**Computed outward shift of the neighbours, gap between filled and empty levels and defect formation energy, point defects in crystals that contain selenium**

This table holds outward shift of the neighbours, gap between filled and empty levels and defect formation energy of 11 point defects in crystals that contain selenium, each computed with PBEsol using Quantum ESPRESSO.

\begin{tabular}{lrrrrr}
\hline
crystal & crystal structure & defect & mean outward shift of neighbours (Å) & gap between filled and empty levels (eV) & defect formation energy (eV) \\
\hline
InAgSe2 & P-4m2 & Ag-on-In antisite, cell of 32 atoms & 0.0 & 0.00 & 1.7 \\
Pb4Te2SeS & Pmm2 & S-on-Te antisite (site 1 of 2), cell of 32 atoms & -0.1 & 0.15 & -0.3 \\
ZrHfTe2Se2 & P2/m & Zr vacancy, cell of 23 atoms & 0.0 & 0.00 & 5.2 \\
Pb6SeS5 & P2/m & Se-on-S antisite (site 3 of 3), cell of 24 atoms & 0.1 & 0.14 & 0.1 \\
SnPbSeS & Pmm2 & S vacancy, cell of 31 atoms & -0.1 & 0.00 & 1.8 \\
ZnCd5Se3S3 & P3m1 & S-on-Se antisite (site 3 of 3), cell of 36 atoms & -0.1 & 0.61 & -0.2 \\
Hg6Te5Se & P3m1 & Hg vacancy (site 2 of 6), cell of 35 atoms & -0.3 & 0.00 & 1.4 \\
Zn6TeSe3S2 & P3m1 & S-on-Se antisite (site 1 of 3), cell of 36 atoms & -0.1 & 0.23 & -0.3 \\
Pb2SeS & P4/mmm & Se-on-S antisite, cell of 32 atoms & 0.0 & 0.03 & 0.0 \\
Pb3SeS2 & P-3m1 & Pb vacancy (next to 3 S and 3 Se), cell of 23 atoms & 0.1 & 0.00 & 2.3 \\
Zn2SeS & P3m1 & Se-on-S antisite, cell of 36 atoms & 0.1 & 1.49 & 0.3 \\
\hline
\end{tabular}

As a rule, though not without exceptions, a crystal with a larger gap between filled and empty levels has a lower defect formation energy. Not every pair follows this. For the Se-on-S antisite in Zn2SeS the gap between filled and empty levels is 1.49 eV, for the S-on-Te antisite in Pb4Te2SeS it is 0.15 eV, yet the defect formation energy of the Se-on-S antisite in Zn2SeS, at 0.3 eV, is higher than the −0.3 eV of the S-on-Te antisite in Pb4Te2SeS. Defects are neutral, and their energies are for atoms exchanged with the pure elements.